Crystals of space group P-43m that contain carbon: elastic constant C44, lattice parameter a and bulk modulus

Below are the elastic constant C44, lattice parameter a and bulk modulus of 10 crystals of space group P-43m that contain carbon. They were calculated, not measured. The method was r2SCAN, and the program was the unnamed code. The mean atomic mass is not a result of the calculations. It follows from the formula.

```
crystal  mean atomic mass (u)  C44 (GPa)  a (Å)  bulk modulus (GPa)
SnC7                    25.35        214   4.01              277.13
Ge3C5                   34.74        229   4.33              222.32
Si3SnC4                 31.38        203   4.53              200.92
Ta4GeC3                104.06         14   5.05              181.79
Nb4GeC3                 60.04          4   5.07              166.89
SiSn3C4                 54.03        142   4.87              157.07
Si7C                    26.08         97   5.17              112.98
GeSn4C3                 72.94         79   5.33              102.73
Sn5C3                   78.70         50   5.46               90.23
GePb4C3                117.18         46   5.58               71.33
```

The table shows a tendency. A higher mean atomic mass usually comes with a lower elastic constant C44. Ge3C5 and Si7C go against this tendency. Ge3C5 has the higher mean atomic mass, 34.74 u against 26.08 u. Yet its elastic constant C44 is higher, 229 GPa against 97 GPa. The tendency also fails for Sn5C3 relative to Nb4GeC3. Here Sn5C3 is the crystal with the higher mean atomic mass, 78.70 u as opposed to 60.04 u. Its elastic constant C44, however, is higher than that of Nb4GeC3, with 50 GPa as opposed to 4 GPa. The highest elastic constant C44 in the table belongs to Ge3C5, with 229 GPa. The lowest belongs to Nb4GeC3, with 4 GPa.